### Computed density and net spin moment per atom for crystals of space group I4/mmm

This table lists 12 crystals of space group I4/mmm. For each one it gives the density and net spin moment per atom. All values were calculated with PBE in VASP 6.6.1.

| crystal | density (g/cm³) | net moment per atom (μB) |
|---|---|---|
| K2La2V3O10 | 5.1 | 0.1 |
| Co2CuO3 | 6.4 | 0.9 |
| PrCo2Si2 | 6.8 | 0.4 |
| ScCr5Sn2C2 | 6.9 | 0.9 |
| Pr2CuO4 | 7.2 | 0.5 |
| Ce2Sb | 7.6 | 0.5 |
| Ni5B | 8.0 | 0.2 |
| AlNi12SiGe2 | 8.3 | 0.0 |
| Fe | 8.6 | 0.0 |
| Ti2TaNbCo12 | 9.4 | 0.5 |
| FeRh2Sb | 10.5 | 0.8 |
| FeCo2Pt2 | 14.3 | 1.4 |

Compare the density with the net spin moment per atom. There's no clear pattern in this table. Which crystal has the highest density? That's FeCo2Pt2, at 14.3 g/cm³. The lowest belongs to K2La2V3O10, at 5.1 g/cm³.